## Crystals that contain zirconium, maximum atomic spin moments

The table lists maximum atomic spin moments for 11 crystals that contain zirconium, calculated with LDA in CP2K. Before these calculations, all structures had been relaxed with PBEsol. Mean atomic masses are taken from the formulas, not from the calculations.

<table>
<tr><th>crystal</th><th>structure</th><th>max. spin moment of an atom (μB)</th><th>mean atomic mass (u)</th></tr>
<tr><td>ZrFe2Ge2</td><td>I4/mmm</td><td>1.172</td><td>70</td></tr>
<tr><td>ZrGa2Fe2</td><td>I4/mmm</td><td>2.233</td><td>68</td></tr>
<tr><td>ZrCrAgS4</td><td>P2_1/m</td><td>0.000</td><td>54</td></tr>
<tr><td>Zr3CrN4</td><td>R-3m</td><td>0.000</td><td>48</td></tr>
<tr><td>Zr2VN3</td><td>Immm</td><td>1.202</td><td>46</td></tr>
<tr><td>Zr4Cr3N7</td><td>C2/m</td><td>2.825</td><td>44</td></tr>
<tr><td>Zr2Ti2VN5</td><td>Imm2</td><td>0.000</td><td>40</td></tr>
<tr><td>Zr3VO8</td><td>Pm-3m</td><td>1.191</td><td>38</td></tr>
<tr><td>KZr2TiO6</td><td>P4/mmm</td><td>1.184</td><td>37</td></tr>
<tr><td>ZrTiMn2O6</td><td>R3</td><td>4.701</td><td>34</td></tr>
<tr><td>ZrTiV2O8</td><td>C222</td><td>1.020</td><td>31</td></tr>
</table>

Maximum atomic spin moment and mean atomic mass show no clear relation in this table. Although ZrFe2Ge2 and Zr3VO8 are nearly equal in maximum atomic spin moment, at 1.172 μB and 1.191 μB, their mean atomic mass differs clearly, at 70 u and 38 u.